### Comparing work function, surface energy and density of states near the Fermi level across films that contain platinum

This table lists the work function, surface energy and density of states near the Fermi level of 9 films that contain platinum. The values were calculated with LDA in Quantum ESPRESSO.

| crystal | crystal structure | film | work function (eV) | surface energy (J/m²) | DOS within 0.2 eV of the Fermi level (states/eV per atom) |
|---|---|---|---|---|---|
| NiPtSi2(110) | P4mm | 9.2 Å | 5.092 | 1.01 | 0.2 |
| Pd2Pt4Ge3(010) | Amm2 | 17.4 Å | 5.323 | 1.75 | 0.3 |
| Cu4Pt(10-11) | R-3m | 6.7 Å | 5.154 | 2.09 | 0.4 |
| Al5Ni2Cu2Pt(11-20) | P3m1 | 6.0 Å | 4.823 | 1.72 | 0.5 |
| CaHfPt2(010) | Amm2 | 8.5 Å | 3.855 | 1.56 | 0.6 |
| CuPt(10-11) | R-3m | 9.2 Å | 5.591 | 2.21 | 0.8 |
| MnPt3(111) | Cu3Au type | 6.7 Å | 5.698 | 2.24 | 1.2 |
| NiPt(10-10) | R-3m | 3.8 Å | 5.615 | 2.48 | 1.9 |
| PdPt(100) | P4/nmm | 4.1 Å | 5.406 | 2.47 | 2.5 |

When the work function is larger, the surface energy is usually higher too. Comparing NiPtSi2(110) and Al5Ni2Cu2Pt(11-20) shows an exception. The work function is larger for NiPtSi2(110) (5.092 eV) than for Al5Ni2Cu2Pt(11-20) (4.823 eV). The surface energy, however, is lower for NiPtSi2(110) (1.01 J/m²) than for Al5Ni2Cu2Pt(11-20) (1.72 J/m²). Compare NiPtSi2(110) and Cu4Pt(10-11). Their work function is almost the same, 5.092 eV and 5.154 eV. Their surface energy is not, with 1.01 J/m² for NiPtSi2(110) and 2.09 J/m² for Cu4Pt(10-11).